### Crystals that contain silicon, calculated transverse speed of sound, Grüneisen parameter, longitudinal speed of sound and volume per atom

We calculated transverse speed of sound, Grüneisen parameter, longitudinal speed of sound and volume per atom for 10 crystals that contain silicon with PET-OMAD-S. UPET 0.3.1 was used for all runs. The results are listed below.

```
crystal       structure  transverse speed of sound (km/s)  Grüneisen parameter at 300 K  longitudinal speed of sound (km/s)  volume per atom (Å³)
SiC              P6_3mc                              7.39                         0.683                              11.792                10.349
TiBeSi         P6_3/mmc                              4.59                         1.037                               7.811                12.275
HfSi2SnO8          Cmmm                              4.44                         1.125                               7.935                10.023
Ca2Si              Pnma                              3.20                         1.415                               5.484                26.515
Mo6SiGe            Pm-3                              3.65                         1.665                               6.538                14.551
CoNi3Si8          Pm-3m                              3.76                         1.799                               7.212                12.829
HfRuSi             Pnma                              2.83                         1.857                               5.255                15.465
LiCu2Si         Heusler                              2.91                         2.036                               5.457                11.459
Co3PtSi4             R3                              3.07                         2.107                               6.158                11.439
PtIrSi     half-Heusler                              2.37                         2.272                               4.804                14.741
```

For Ca2Si the volume per atom is 26.515 Å³, the largest value here. For HfSi2SnO8 it is 10.023 Å³, the smallest value. A higher longitudinal speed of sound tends to go with a smaller volume per atom. This is a tendency, not a strict rule.

The tendency does not hold for Mo6SiGe and LiCu2Si. Here Mo6SiGe has the higher longitudinal speed of sound, 6.538 km/s against 5.457 km/s, but a larger volume per atom, 14.551 Å³ against 11.459 Å³. TiBeSi and Co3PtSi4 also break the trend. The longitudinal speed of sound is higher for TiBeSi: 7.811 km/s against 6.158 km/s. The volume per atom of TiBeSi is nevertheless larger than that of Co3PtSi4, at 12.275 Å³ against 11.439 Å³.